**A computational survey of shear modulus, bulk modulus and elastic constant C13 in crystals that contain gallium**

For 11 crystals that contain gallium, the shear modulus, bulk modulus and elastic constant C13 given below were computed with UPET 0.3.1 at the PET-OMat-S level.

```
crystal             shear modulus (GPa)  bulk modulus (GPa)  C13 (GPa)
GaIn2As2P5 (R3m)                  20.51                53.9      21.60
SrGaNi2Si (I4mm)                  27.49                63.3      49.46
GaInSe3 (P6_3/mmc)                15.40                52.3      32.64
Al2GaIn3Sb6 (P3m1)                21.20                41.4      22.12
ScAlGaN3 (I4mm)                  141.68               209.5     156.93
Ga3InBSb5 (R3m)                   24.67                47.3      26.80
GaCuS2 (P4/mmm)                   40.91                86.0      58.02
Ga2Ni6P (P-62m)                   57.06               167.2     151.10
Ti6GaPb (P-6m2)                   35.00               112.1      72.84
Ga2BP3 (I-4m2)                    63.56                98.7      65.34
SrTiGa4 (P6/mmm)                  31.94                57.0      40.55
```

- The elastic constant C13 ranges from 21.60 GPa for GaIn2As2P5 to 156.93 GPa for ScAlGaN3.
- With some exceptions, the crystals with a higher elastic constant C13 also show a higher bulk modulus.
- This tendency is not without exceptions. Although Ga3InBSb5 has the higher elastic constant C13 (26.80 GPa against 21.60 GPa for GaIn2As2P5), its bulk modulus of 47.3 GPa is lower than that of GaIn2As2P5, 53.9 GPa.
- The 4 crystals that contain indium have a mean elastic constant C13 of 25.79 GPa, compared with 84.89 GPa for the remaining entries.

Whether all of these crystals can actually be made is not determined by calculations of this type, and some exist only in theory.